### Sodium-doped crystals: distance to the site's neighbours, maximum gap near the Fermi level and change in volume per atom

The calculations used r2SCAN in GPAW and cover 6 sodium-doped crystals. For each, the table gives the distance to the site's neighbours, maximum gap near the Fermi level and change in volume per atom.

| crystal | crystal structure | defect | mean distance to neighbours (Å) | max. gap near the Fermi level (eV) | change in volume (%) |
|---|---|---|---|---|---|
| GeTe | R3m | Na-doped, cell of 32 atoms | 3.11 | 0.63 | −0.33 |
| MgZnCd2Se4 | Amm2 | Na-doped, cell of 32 atoms | 2.72 | 1.50 | 1.12 |
| KH | rock salt | Na-doped, cell of 32 atoms | 2.64 | 3.62 | −2.36 |
| SrSiO3 | cubic perovskite | Na-doped, cell of 40 atoms | 2.58 | 3.87 | −1.10 |
| LiBr | wurtzite | Na-doped, cell of 36 atoms | 2.78 | 5.51 | 1.91 |
| KMgF3 | cubic perovskite | Na-doped, cell of 35 atoms | 2.78 | 8.05 | −0.80 |

Na-doped KMgF3 shows the largest maximum gap near the Fermi level, 8.05 eV. At the other end, Na-doped GeTe has the smallest maximum gap near the Fermi level, 0.63 eV. The distance to the site's neighbours does not follow the maximum gap near the Fermi level in any clear way here.